Below are 12 crystals of space group Pnma that contain oxygen with their formation energy and volume per atom, as calculated using MACE with MACE-MPA-0+D3(BJ). The mean atomic mass is not a calculated result. It follows directly from the formula.

| crystal | formation energy (eV/atom) | mean atomic mass (u) | volume per atom (Å³) |
|---|---|---|---|
| Gd2Se2O | −2.6095 | 98 | 21.82 |
| HgO | −0.4621 | 108 | 16.93 |
| Li3PO4 | −2.6120 | 14 | 9.89 |
| LaScO3 | −3.7911 | 46 | 13.26 |
| SrSnO3 | −2.5180 | 51 | 13.45 |
| ScHO2 | −2.8428 | 19 | 9.76 |
| YTa3O9 | −3.2262 | 60 | 11.76 |
| SeO3 | −0.3062 | 32 | 10.42 |
| PbZrO3 | −2.6466 | 69 | 14.35 |
| Ti2O3 | −3.0461 | 29 | 8.90 |
| SrHfO3 | −3.6543 | 63 | 13.66 |
| La3NbO7 | −3.5111 | 57 | 15.07 |

Of all entries, Gd2Se2O has the largest volume per atom at 21.82 Å³, while Ti2O3 has the smallest at 8.90 Å³. Mean atomic mass and volume per atom tend to rise together here, with some exceptions. One exception: YTa3O9 has the higher mean atomic mass (60 u against 51 u for SrSnO3), yet its volume per atom (11.76 Å³) is smaller than that of SrSnO3 (13.45 Å³). Another departure from the trend involves Ti2O3 and Li3PO4. Although the mean atomic mass of Ti2O3 is higher (29 u versus 14 u), its volume per atom of 8.90 Å³ is smaller than the value of 9.89 Å³ for Li3PO4.